This table collects 8 point defects in crystals that contain oxygen together with their substitution energy and gap between filled and empty levels. The values come from calculations with PBEsol, run in the unnamed code.

| crystal | crystal structure | defect | substitution energy (eV) | gap between filled and empty levels (eV) |
|---|---|---|---|---|
| ZrO2 | P2_1/c | Sn-doped, cell of 24 atoms | 5.84 | 3.3 |
| Sr2ZnMoO6 | I4/m | W-doped, cell of 40 atoms | -1.04 | 2.3 |
| YPO4 | I4_1/amd | F-doped, cell of 36 atoms | 2.19 | 1.1 |
| PbTiO3 | P4mm | Si-doped, cell of 40 atoms | 0.35 | 0.4 |
| Mg3ZnO4 | Pm-3m | In-doped, cell of 32 atoms | 4.94 | 0.0 |
| InGaZnO4 | R3m | Hg-doped, cell of 28 atoms | 4.44 | 0.0 |
| Ni2SiO4 | spinel | Cu-doped, cell of 28 atoms | 0.64 | 0.0 |
| LiNbO3 | R3c | Y-doped, cell of 40 atoms | 3.84 | 0.0 |

For this set of crystals, there is no clear link between the substitution energy and the gap between filled and empty levels. We treat every defect as neutral, with energies given for atoms exchanged with the pure elements.